Crystals with the fluorite structure and their lattice parameter a and longitudinal speed of sound

Calculations with PET-MAD-S 1.6 in UPET gave the lattice parameter a and longitudinal speed of sound of 12 crystals with the fluorite structure. The table shows the results.

\begin{tabular}{lrr}
\hline
crystal & a (Å) & longitudinal speed of sound (km/s) \\
\hline
PtPb2 & 6.7681 & 2.791 \\
PtSn2 & 6.4791 & 3.197 \\
BaCl2 & 7.3396 & 3.695 \\
PbF2 & 5.9286 & 3.716 \\
SrCl2 & 6.9885 & 4.362 \\
LaH2 & 5.6732 & 4.372 \\
BaF2 & 6.1899 & 4.488 \\
BiO2 & 5.4613 & 4.588 \\
LuH2 & 4.9787 & 4.685 \\
YH2 & 5.2144 & 5.607 \\
HfO2 & 5.0535 & 6.262 \\
SbO2 & 5.2759 & 6.725 \\
\hline
\end{tabular}

The lattice parameter a and the longitudinal speed of sound tend to move in opposite directions. A larger lattice parameter a usually goes with a lower longitudinal speed of sound. An exception is SbO2. Its lattice parameter a of 5.2759 Å is larger than the 4.9787 Å of LuH2. Its longitudinal speed of sound of 6.725 km/s is higher than the 4.685 km/s of LuH2. BaCl2 likewise goes against the tendency when set beside PtPb2. Its lattice parameter a of 7.3396 Å exceeds the 6.7681 Å of PtPb2. However, the longitudinal speed of sound of BaCl2 is higher: 3.695 km/s, against 2.791 km/s for PtPb2. The lattice parameter a of LuH2 (4.9787 Å) is close to that of HfO2 (5.0535 Å). The longitudinal speed of sound is not. It is 4.685 km/s for LuH2 and 6.262 km/s for HfO2.